**Results for crystals that contain tellurium: effective electron mass and minimum direct gap**

Values of effective electron mass and minimum direct gap were calculated for 6 crystals that contain tellurium using PBEsol in VASP and are tabulated here.

```
crystal,structure,electron mass (mₑ),minimum direct gap (eV)
K2BiSbTe4,C2/m,0.136,1.24
Cd3TeO6,P2_1/c,0.166,0.60
ZnTeO4,P2/c,0.218,1.01
Be2HgTe2Se,Imm2,0.229,0.94
Mg3Te2Se,P-3m1,0.234,1.45
MoTe3O12,P4/m,0.693,0.84
```

In this set, the effective electron mass does not follow the minimum direct gap in any clear way. The effective electron mass ranges from 0.136 mₑ for K2BiSbTe4 to 0.693 mₑ for MoTe3O12.